The table below lists the calculated mean nearest-neighbour distance and density of 17 crystals of space group Fm-3m. All values were obtained with EAM in LAMMPS.

<table>
<tr><th>crystal</th><th>mean nearest-neighbour distance (Å)</th><th>density (g/cm³)</th></tr>
<tr><td>Ag6Mo</td><td>2.87</td><td>9.258</td></tr>
<tr><td>TaAu3</td><td>2.86</td><td>17.806</td></tr>
<tr><td>Ti3Ta</td><td>2.85</td><td>7.583</td></tr>
<tr><td>Au3W</td><td>2.83</td><td>18.465</td></tr>
<tr><td>Ta3W</td><td>2.82</td><td>17.399</td></tr>
<tr><td>Ta3Mo</td><td>2.82</td><td>15.346</td></tr>
<tr><td>AgMo3</td><td>2.77</td><td>10.042</td></tr>
<tr><td>W3Mo</td><td>2.74</td><td>16.910</td></tr>
<tr><td>PdPt3</td><td>2.72</td><td>18.583</td></tr>
<tr><td>CoW3</td><td>2.70</td><td>16.678</td></tr>
<tr><td>AlCu7</td><td>2.60</td><td>7.905</td></tr>
<tr><td>Cu7W</td><td>2.59</td><td>10.636</td></tr>
<tr><td>Fe7Co</td><td>2.55</td><td>7.974</td></tr>
<tr><td>Co7Pt</td><td>2.53</td><td>11.003</td></tr>
<tr><td>TaNi3</td><td>2.51</td><td>12.243</td></tr>
<tr><td>Cu3Pt</td><td>2.50</td><td>13.315</td></tr>
<tr><td>Ni7Cu</td><td>2.50</td><td>8.944</td></tr>
</table>

The mean nearest-neighbour distance of TaAu3 (2.86 Å) is close to that of Ti3Ta (2.85 Å), whereas their density is clearly different (17.806 g/cm³ and 7.583 g/cm³). The density does not follow the mean nearest-neighbour distance in any evident way across this set.